## Results for nitrogen vacancies: density of states near the Fermi level, outward shift of the neighbours and maximum shift of a host atom

For 19 nitrogen vacancies, the density of states near the Fermi level, outward shift of the neighbours and maximum shift of a host atom were calculated with PBEsol, using the unnamed code, and are collected in the table.

| crystal | crystal structure | defect | DOS within 0.4 eV of the Fermi level (states/eV per atom) | mean outward shift of neighbours (Å) | max. shift of a host atom (Å) |
|---|---|---|---|---|---|
| MoN | P6_3/mmc | N vacancy, −0.8% biaxial strain in the (0001) plane, cell of 31 atoms | 0.414 | 0.00 | 0.05 |
| Hf4N3 | I4/mmm | N vacancy (site 1 of 2), cell of 34 atoms | 0.439 | 0.05 | 0.07 |
| WMoN2 | P3m1 | N vacancy (next to 1 Mo and 3 W), cell of 35 atoms | 0.664 | -0.10 | 0.20 |
| In4SbPN2 | Cm | N vacancy (site 1 of 2), cell of 31 atoms | 0.192 | -0.14 | 1.46 |
| Zr8C3N5 | Cm | N vacancy (site 5 of 5), cell of 31 atoms | 0.269 | 0.07 | 0.10 |
| Ti4C3N | Pm-3m | N vacancy, cell of 31 atoms | 0.265 | 0.10 | 0.10 |
| Ti3Nb2CN4 | Cm | N vacancy (site 4 of 4), cell of 29 atoms | 0.402 | 0.09 | 0.12 |
| ZrN | rock salt | N vacancy, cell of 31 atoms | 0.349 | 0.05 | 0.05 |
| V6WN7 | R-3 | N vacancy (next to 6 V), cell of 27 atoms | 0.571 | -0.12 | 0.16 |
| TiNbCN | C2/m | N vacancy (next to 2 Nb and 4 Ti), cell of 31 atoms | 0.364 | 0.08 | 0.09 |
| Ti6CN5 | C2/m | N vacancy (site 3 of 3), cell of 23 atoms | 0.378 | 0.07 | 0.07 |
| TaN | WC type | N vacancy, −2.4% biaxial strain in the (0001) plane, cell of 35 atoms | 0.157 | 0.00 | 0.02 |
| HfMoN2 | P-6m2 | N vacancy, cell of 35 atoms | 0.454 | 0.00 | 0.14 |
| HfN | rock salt | N vacancy, cell of 31 atoms | 0.320 | 0.00 | 0.02 |
| Nb5C2N3 | P-6m2 | N vacancy (site 2 of 2), cell of 39 atoms | 0.430 | 0.02 | 0.02 |
| HfTi7N4 | Amm2 | N vacancy (site 1 of 3), cell of 23 atoms | 0.624 | 0.03 | 0.05 |
| TaNb3N4 | Imm2 | N vacancy (next to 5 Nb and 1 Ta), cell of 31 atoms | 0.321 | -0.01 | 0.03 |
| Ta4NbN5 | P-6m2 | N vacancy (site 3 of 3), cell of 39 atoms | 0.166 | 0.01 | 0.02 |
| YSc4N5 | I4/mmm | N vacancy (next to 5 Sc and 1 Y), cell of 49 atoms | 0.133 | 0.10 | 0.11 |

No consistent tendency links the density of states near the Fermi level to the maximum shift of a host atom among the listed crystals.